Crystals of space group P3m1 that contain carbon: densities

This file holds densities for 20 crystals of space group P3m1 that contain carbon. The values come from r2SCAN calculations run in VASP. Mean atomic mass comes from the chemical formula, not from the calculations.

```
crystal,density (g/cm³),mean atomic mass (u)
W4MoAs4C,12.714,114.3
Ta3Nb3C4,10.824,87.0
HfNbWC3,12.011,81.9
TaNbMo2C2,10.233,81.6
Ti2Ta3Nb3C4,9.720,80.4
Nb3Al2W3C4,9.984,77.7
Zr5Ge3PbC3,6.109,76.4
Nb5MoAs3C3,8.031,68.4
VW2Mo3C6,10.526,64.9
Ti3TaAl2C2,5.991,50.3
Si4Ge3Sn2C3,4.744,50.3
Hf2Si3C5,6.648,50.1
ZnGeCS,4.983,45.5
Si5Ge3SnC3,4.528,42.8
ZrSiC2,4.452,35.8
Mo3Si5C8,4.808,32.8
NbBC2,5.135,31.9
Si7C,2.461,26.1
Si3GeC4,3.969,25.6
Si5C3,3.003,22.1
```

- Sorting by mean atomic mass roughly sorts by density too. Crystals with a higher mean atomic mass mostly have a higher density.
- The trend does not hold for Ti2Ta3Nb3C4 and VW2Mo3C6. Mean atomic mass: 80.4 u for Ti2Ta3Nb3C4, 64.9 u for VW2Mo3C6. Density: 9.720 g/cm³ for Ti2Ta3Nb3C4, 10.526 g/cm³ for VW2Mo3C6. So Ti2Ta3Nb3C4 has the higher mean atomic mass, but its density is lower.
- The density of Ti2Ta3Nb3C4 is lower than that of VW2Mo3C6, even with heavier atoms. This comes from the space they take up. The volume per atom is 13.7 Å³ for Ti2Ta3Nb3C4 and 10.2 Å³ for VW2Mo3C6.
- The highest density belongs to W4MoAs4C (12.714 g/cm³). The lowest density belongs to Si7C (2.461 g/cm³).

Whether a crystal can be made is not shown by these calculations. Some entries are known only in theory.